Minimum direct gaps of 14 crystals of space group P4/mmm, from LDA calculations in SIESTA. Crystal structures relaxed with PBE before these calculations. Mean atomic mass follows from the formula, not from the calculations.

```
crystal     minimum direct gap (eV)  mean atomic mass (u)
ScAlN2                         0.59                    25
SrZrAl2O6                      2.24                    33
Sr2NbAlO6                      1.06                    39
Ba2CaTi3O9                     1.95                    40
SrCaZr2O6                      3.19                    41
Sr2ZrTiO6                      2.06                    41
Sr2ScTaO6                      1.38                    50
ZrHfGe2O6                      1.34                    51
SrCaHf2O6                      3.58                    58
ScPb2SbO6                      2.04                    68
HfSnPb2O6                      2.38                    81
CsCaI2Cl                       4.03                    92
CsSrI2Cl                       3.85                   102
CsBaI2Cl                       3.73                   112
```

Minimum direct gap is largest for CsCaI2Cl (4.03 eV) and smallest for ScAlN2 (0.59 eV). On the whole, the higher the mean atomic mass, the larger the minimum direct gap. ZrHfGe2O6 and SrZrAl2O6 go against this. ZrHfGe2O6 has the higher mean atomic mass (51 u against 33 u) but a smaller minimum direct gap (1.34 eV against 2.24 eV). In CsCaI2Cl 4.03 eV, CsSrI2Cl 3.85 eV, CsBaI2Cl 3.73 eV, one element moves down its group and minimum direct gap falls at each step.